## Computed densities of crystals of three elements

For 12 crystals of three elements we calculated the densities with LDA in VASP 6.6.1, and the results are gathered in the table below. The mean atomic mass in the table was not calculated but simply worked out from each formula.

\begin{tabular}{lrrr}
\hline
crystal & structure & mean atomic mass (u) & density (g/cm³) \\
\hline
Ir2Si2Ge & I4/mmm & 102.65 & 10.9 \\
Nb2W2Mo & C2/m & 129.89 & 13.5 \\
MgCd2Se3 & Cc & 81.01 & 5.0 \\
AlBAs2 & P-6m2 & 46.91 & 3.7 \\
AlInSe2 & P4/mmm & 74.94 & 5.7 \\
HfTa2Fe & P4/mmm & 149.06 & 15.3 \\
Zn2PBr & P3m1 & 60.41 & 4.5 \\
NiAg5Sn2 & Pmm2 & 104.43 & 10.4 \\
Ti2AlC & P6\_3/mmc & 33.68 & 4.2 \\
LiCrS2 & P-3m1 & 30.76 & 3.5 \\
K2MoCl6 & Fm-3m & 42.98 & 3.0 \\
ZnGeN2 & Ima2 & 41.51 & 5.3 \\
\hline
\end{tabular}

There is a general tendency for the density to be higher in crystals whose mean atomic mass is higher, with some exceptions. AlBAs2 and ZnGeN2 break the pattern: AlBAs2 has the higher mean atomic mass of the two (46.91 u versus 41.51 u), and still its density (3.7 g/cm³) is lower than that of ZnGeN2 (5.3 g/cm³).

The comparison between AlBAs2 and ZnGeN2 shows that heavier atoms do not guarantee a higher density. In AlBAs2 the volume per atom is 21.33 Å³ against 13.08 Å³, which is enough to make it the less dense crystal, as density is mean atomic mass over volume per atom. The density ranges from 3.0 g/cm³ for K2MoCl6 up to 15.3 g/cm³ for HfTa2Fe.

Volumes from LDA are usually a little smaller than measured values, so the densities here are likely slightly too high.